Computed electron affinity, minimum direct gap and ionisation energy, films that contain tin

Entries: 9 films that contain tin. Columns: electron affinity, minimum direct gap and ionisation energy, as calculated with RPBE in GPAW. These calculations use structures previously relaxed with PBEsol.

```
crystal            crystal structure             film  electron affinity (eV)  minimum direct gap (eV)  ionisation energy (eV)
GeSnO4(010)                     Cmmm           13.1 Å                   6.222                      1.1                    7.27
SnO2(10-10)                   P3_121           10.6 Å                   5.986                      1.3                    7.30
SnSiO4(100)                      I-4           10.5 Å                   5.109                      2.7                    7.82
SnGeSiC(11-20)                  P3m1            7.4 Å                   4.140                      0.3                    4.46
Sn2SeS(100)                   Pmn2_1            4.1 Å                   3.816                      1.1                    4.74
Sn2PbTe2Se(11-20)               P3m1            8.8 Å                   3.740                      0.8                    4.41
Si3Sn(010)                      Fmm2  9.6 Å, H-capped                   3.496                      1.1                    4.41
Si2Sn(100)                  I4_1/amd  8.2 Å, H-capped                   3.454                      0.8                    4.27
Si2GeSn(11-20)                  P3m1  8.1 Å, H-capped                   3.266                      1.9                    4.69
```

The minimum direct gap is largest for SnSiO4(100) and smallest for SnGeSiC(11-20), at 2.7 eV and 0.3 eV. As a rule, though not without exceptions, a crystal with a higher ionisation energy also has a larger minimum direct gap.

The comparison between GeSnO4(010) and Si2GeSn(11-20) breaks the pattern. The ionisation energy is 7.27 eV for GeSnO4(010) and 4.69 eV for Si2GeSn(11-20), but the minimum direct gap of GeSnO4(010), 1.1 eV, is smaller than the 1.9 eV found for Si2GeSn(11-20). Mean minimum direct gap: 1.7 eV for the 3 crystals that contain oxygen, 1.0 eV for the rest.